Using the unnamed code and PBEsol, the lattice parameter a, shear modulus and Poisson's ratio were calculated for 6 crystals of space group P31m that contain tin, as listed in the table below.

```
crystal      a (Å)  shear modulus (GPa)  Poisson's ratio
SiGe6Sn5     7.339                 33.5            0.251
Si3Ge6SnPb2  7.171                 31.1            0.271
Si2GeSn      7.030                 45.1            0.236
Si9GeSn2     6.866                 46.8            0.251
Si9Ge2Sn     6.777                 54.6            0.232
Si2SnC       6.255                 69.2            0.241
```

The shear modulus mostly falls as the lattice parameter a rises. SiGe6Sn5 and Si3Ge6SnPb2 go against this: SiGe6Sn5 has a lattice parameter a of 7.339 Å and Si3Ge6SnPb2 one of 7.171 Å, but the shear modulus is 33.5 GPa for SiGe6Sn5 and 31.1 GPa for Si3Ge6SnPb2, so that of SiGe6Sn5 is higher. SiGe6Sn5 has the largest lattice parameter a in the table, at 7.339 Å, and Si2SnC the smallest, at 6.255 Å.